## Ionisation energy, minimum direct gap and electron affinity calculated for films that contain arsenic

The ionisation energy, minimum direct gap and electron affinity of 8 films that contain arsenic are listed in the table below. All values were calculated at the HSE06 level with the unnamed plane-wave code. The structures used here were obtained from a preceding relaxation with PBE.

| crystal | crystal structure | film | ionisation energy (eV) | minimum direct gap (eV) | electron affinity (eV) |
|---|---|---|---|---|---|
| Al2Ga3AsP4(11-20) | R3m | 7.9 Å | 5.913 | 2.30 | 3.957 |
| Al6As5P(10-10) | P31m | 18.1 Å | 5.833 | 2.33 | 3.648 |
| Al3GaInAs5(11-20) | R3m | 8.2 Å | 5.614 | 2.08 | 3.850 |
| Ga5As4P(11-20) | R3m | 8.1 Å | 5.458 | 2.01 | 3.721 |
| In2AsP(11-20) | R3m | 6.4 Å | 5.429 | 1.48 | 4.274 |
| In4CdAs4S(11-20) | R3m | 6.5 Å | 5.400 | 1.41 | 4.155 |
| GaIn4As5(100) | Imm2 | 8.6 Å | 5.326 | 1.42 | 3.902 |
| In4SbAs3(11-20) | P3m1 | 11.1 Å | 5.155 | 1.10 | 4.052 |

On the whole, crystals with a higher ionisation energy are found to have a larger minimum direct gap. A deviation is observed for Al2Ga3AsP4(11-20) compared with Al6As5P(10-10). Its ionisation energy is higher (5.913 eV against 5.833 eV), but its minimum direct gap (2.30 eV) is smaller than that of Al6As5P(10-10) (2.33 eV). For Ga5As4P(11-20) and In2AsP(11-20), the ionisation energy is practically identical, at 5.458 eV and 5.429 eV, whereas the minimum direct gap differs markedly, at 2.01 eV and 1.48 eV.